**Calculated density, band gap and mean nearest-neighbour distance for crystals of space group P-42_1m**

The rows hold 8 crystals of space group P-42_1m. Their density, band gap and mean nearest-neighbour distance are calculated values, obtained with PBEsol in VASP. Mean atomic mass comes from the formula alone, not from the calculations.

```
crystal,density (g/cm³),band gap (eV),mean nearest-neighbour distance (Å),mean atomic mass (u)
TaWO4,10.4,0.000,1.9938,71.5
LuTaO4,9.2,3.214,2.0034,70.0
TiWO4,7.6,0.000,1.9625,49.3
TiTaO4,7.3,0.000,1.9856,48.8
ZnWSe4,7.1,0.000,2.4318,94.2
ZrSnO4,6.1,2.630,2.0760,45.7
TiAg4Se2S2,5.8,1.075,2.4343,77.9
NaSi5,2.5,0.000,2.4109,27.2
```

No crystal in the table exceeds TiAg4Se2S2 in mean nearest-neighbour distance, at 2.4343 Å. None falls below TiWO4, at 1.9625 Å. Mean nearest-neighbour distance and density run in opposite directions, as a rule. A larger mean nearest-neighbour distance mostly comes with a lower density. Exceptions exist. Take TaWO4: its mean nearest-neighbour distance, 1.9938 Å, is larger than that of TiWO4, 1.9625 Å. Yet its density, 10.4 g/cm³, is higher than that of TiWO4, 7.6 g/cm³.